Elk was used to calculate maximum atomic spin moment and density of states near the Fermi level at the WC level for 16 crystals of two elements, and the table reports the values obtained. Structural relaxation was performed separately, with PBEsol.

```
crystal   structure  max. spin moment of an atom (μB)  DOS within 0.2 eV of the Fermi level (states/eV per atom)
MnS       NiAs type                             3.113                                                      0.367
MnTe      NiAs type                             3.708                                                      0.448
MnZn3    Cu3Au type                             2.558                                                      0.556
FePd         P4/mmm                             2.884                                                      0.630
FeNi         P4/mmm                             2.517                                                      0.643
CrTe      NiAs type                             3.156                                                      0.734
FeCo      CsCl type                             2.739                                                      0.760
MnAl2      fluorite                             2.682                                                      0.827
CoSi      CsCl type                             0.490                                                      0.890
ZnFe3    Cu3Au type                             2.212                                                      0.961
Fe3Ag    Cu3Au type                             2.519                                                      1.005
ZnNi3    Cu3Au type                             0.433                                                      1.032
CrN       rock salt                             1.712                                                      1.158
Co3Pt    Cu3Au type                             1.759                                                      1.218
CoPt      CsCl type                             1.888                                                      1.699
ErGa3    Cu3Au type                             2.510                                                      2.183
```

On the whole, maximum atomic spin moment decreases as density of states near the Fermi level increases. Entries with a higher density of states near the Fermi level mostly show a smaller maximum atomic spin moment. Compare ErGa3 (density of states near the Fermi level 2.183 states/eV per atom, maximum atomic spin moment 2.510 μB) with CoSi (density of states near the Fermi level 0.890 states/eV per atom, maximum atomic spin moment 0.490 μB). Here the crystal with the higher density of states near the Fermi level has the larger maximum atomic spin moment.